The table lists the density of states near the Fermi level and volume per atom of 17 crystals that contain silicon, calculated with r2SCAN in the unnamed code. No calculation is involved in the mean atomic mass, which follows from the composition given by the formula.

| crystal | DOS within 0.2 eV of the Fermi level (states/eV per atom) | volume per atom (Å³) | mean atomic mass (u) |
|---|---|---|---|
| Pt2Si (antifluorite) | 0.536 | 15.407 | 139 |
| Pt4SiGe5 (Imm2) | 0.429 | 21.753 | 117 |
| Ta2SiGe (Cmmm) | 0.398 | 16.121 | 116 |
| PdIr3Si2Ge2 (Pm) | 0.249 | 15.052 | 111 |
| NiPdPt2Si4 (Pm) | 0.270 | 14.236 | 83 |
| ZrTaSi2 (R-3m) | 0.540 | 18.192 | 82 |
| Cd3SiS (P3m1) | 0.394 | 21.602 | 79 |
| ZrTaSiC (R3m) | 0.645 | 15.018 | 78 |
| Si3Ge3Pb2C2 (R3m) | 0.181 | 20.035 | 74 |
| TiWSi2 (P-6m2) | 0.439 | 14.803 | 72 |
| RuSi (Pnma) | 0.647 | 13.427 | 65 |
| Zr2V2SiGe (P4mm) | 0.432 | 16.576 | 64 |
| HfTiSi3Ge (C2) | 0.328 | 15.456 | 64 |
| Ni3Si (P6_3/mmc) | 0.583 | 10.419 | 51 |
| Sc2Si (P6_3/mmc) | 1.194 | 18.993 | 39 |
| Si7Ge (R3) | 0.052 | 18.647 | 34 |
| Si4GeC3 (Amm2) | 0.093 | 12.610 | 28 |

The table shows no clear relation between density of states near the Fermi level and volume per atom.